# Crystals of space group I4mm that contain oxygen: lattice parameter a and band gap

For 13 crystals of space group I4mm that contain oxygen, the lattice parameter a and band gap were calculated with PBE using the unnamed plane-wave code, and the results are given below.

```
crystal    a (Å)  band gap (eV)
SrCaRuO4   3.848            0.0
SrVZnO4    3.742            0.0
TaVO5      5.128            0.2
Ca4BiSbO   4.723            0.9
Ca4BiPO    4.608            1.1
Ca4BiAsO   4.638            1.1
ZrWO5      5.335            1.4
WSiO5      4.943            1.7
BaSrTi2O6  5.598            1.9
WSnO5      5.331            2.0
HfTiPb2O6  5.697            2.3
ZrSnPb2O6  5.885            2.4
ZrTiPb2O6  5.624            2.4
```

A tendency is seen for the band gap to be larger where the lattice parameter a is larger. An exception to this tendency is TaVO5: its lattice parameter a is larger than that of Ca4BiPO (5.128 Å against 4.608 Å), yet its band gap is smaller (0.2 eV against 1.1 eV). Averaged over the 3 crystals that contain lead, the band gap is 2.4 eV. For the other crystals the average is 1.0 eV. Calculated band gaps from PBE usually fall below the measured ones.